**Minimum direct gap, elastic constant C12 and density of crystals that contain tellurium: calculated values**

The table lists the minimum direct gap, elastic constant C12 and density of 12 crystals that contain tellurium, which I calculated with PBEsol in Quantum ESPRESSO 7.5.

| crystal | structure | minimum direct gap (eV) | C12 (GPa) | density (g/cm³) |
|---|---|---|---|---|
| LaTeF | P4/nmm | 0.41 | 56.6 | 7.0 |
| LiAgTe | half-Heusler | 0.68 | 39.7 | 5.9 |
| Zn5Te4Se | I-4 | 1.20 | 34.9 | 5.7 |
| MgHgTe2 | P6_3mc | 0.24 | 33.9 | 5.9 |
| LiTaTe2 | P6_3/mmc | 0.95 | 30.7 | 8.3 |
| AlAgTe2 | P-4m2 | 0.54 | 29.4 | 5.4 |
| Zn3Hg2Te5 | I-4m2 | 0.19 | 25.6 | 6.7 |
| ZnCd2HgTe4 | P-4m2 | 0.28 | 25.4 | 6.3 |
| MgCd2Te3 | I-4m2 | 1.14 | 24.6 | 5.1 |
| Be4Te3Se | P-4m2 | 1.72 | 21.6 | 5.0 |
| BaAl2Te4 | I422 | 1.60 | 16.6 | 4.9 |
| KYTe2 | R-3m | 2.08 | 16.1 | 4.7 |

LaTeF has the highest elastic constant C12 in the table (56.6 GPa), and KYTe2 has the lowest elastic constant C12 (16.1 GPa). Broadly, the elastic constant C12 rises with the density across the table, though not in every case. This does not hold for Zn3Hg2Te5 and Zn5Te4Se. With 6.7 g/cm³ against 5.7 g/cm³, Zn3Hg2Te5 has the higher density, yet its elastic constant C12 is lower: 25.6 GPa against 34.9 GPa.